For 8 films that contain arsenic the calculated surface energy, band gap and work function are given below. The calculations used PBE and were run in Quantum ESPRESSO.

| crystal | crystal structure | film | surface energy (J/m²) | band gap (eV) | work function (eV) |
|---|---|---|---|---|---|
| BeSnAs2(11-20) | R3m | 6.0 Å | 0.612 | 0.0 | 5.217 |
| Nb2AsP(010) | Cm | 5.1 Å | 2.408 | 0.0 | 4.444 |
| NbAs2(010) | C2/m | 3.4 Å | 1.137 | 0.0 | 5.018 |
| WAs(10-10) | wurtzite | 10.5 Å | −0.359 | 0.0 | 4.355 |
| CuAsS(001) | Pnma | 8.2 Å | 0.907 | 0.0 | 4.895 |
| TaNbAsP(010) | Imm2 | 6.8 Å | 2.379 | 0.0 | 4.657 |
| Nb3AsP2(010) | Imm2 | 10.1 Å | 2.390 | 0.0 | 4.623 |
| SrPtAs(11-20) | P6_3/mmc | 8.6 Å | 0.854 | 0.0 | 3.645 |

The highest surface energy in the table belongs to Nb2AsP(010) (2.408 J/m²), the lowest to WAs(10-10) (−0.359 J/m²). Across these crystals, the work function does not follow the surface energy in any obvious way. For the 3 entries that contain phosphorus, the mean surface energy is 2.392 J/m². The remaining entries give 0.630 J/m².